# Band gap and lattice parameter a of crystals of space group Fm-3m that contain oxygen

We calculated the band gap and lattice parameter a of 16 crystals of space group Fm-3m that contain oxygen with WC, running the calculations in GPAW. The table gathers the results. Note the difference in origin: the mean atomic mass follows from the formula, not from the calculations.

| crystal | mean atomic mass (u) | band gap (eV) | a (Å) |
|---|---|---|---|
| Sr2ZrTiO6 | 41.03 | 2.4 | 8.02 |
| BaSrTi2O6 | 41.67 | 1.8 | 7.89 |
| Ca2CoWO6 | 41.89 | 0.0 | 7.76 |
| Sr2TiSnO6 | 43.78 | 3.2 | 7.95 |
| BaSrZr2O6 | 50.34 | 3.2 | 8.30 |
| Ba2ZrTiO6 | 50.97 | 2.3 | 8.16 |
| SrGe2PbO6 | 53.61 | 0.0 | 7.66 |
| Ba2ZrSnO6 | 58.06 | 4.1 | 8.30 |
| BaGe2PbO6 | 58.58 | 0.0 | 7.77 |
| Ba2CoWO6 | 61.34 | 0.0 | 8.04 |
| Ba2ZnWO6 | 61.99 | 3.0 | 8.10 |
| Ba2TiPbO6 | 62.57 | 1.6 | 8.25 |
| Ba2ZrPbO6 | 66.91 | 2.4 | 8.44 |
| Ba2TaSnO6 | 67.03 | 0.0 | 8.41 |
| BaSrHf2O6 | 67.79 | 3.6 | 8.28 |
| Sr6SnPbO2 | 88.36 | 0.0 | 10.23 |

A crystal with a larger lattice parameter a will, more often than not, also have a higher mean atomic mass. Sr2ZrTiO6 and SrGe2PbO6 run against this tendency. Sr2ZrTiO6 has the larger lattice parameter a of the two (8.02 Å and 7.66 Å), while its mean atomic mass is lower (41.03 u and 53.61 u). In BaSrTi2O6 7.89 Å, BaSrZr2O6 8.30 Å, BaSrHf2O6 8.28 Å, a single element moves down its group at each step, yet the lattice parameter a goes up at some steps and down at others. Of all the crystals listed, Sr6SnPbO2 has the largest lattice parameter a and SrGe2PbO6 the smallest lattice parameter a, with 10.23 Å and 7.66 Å. Compare Sr2ZrTiO6 and Ba2CoWO6. Their lattice parameter a is almost identical (8.02 Å and 8.04 Å), while their mean atomic mass differs clearly (41.03 u and 61.34 u). With WC, calculated band gaps are usually smaller than those found by measurement.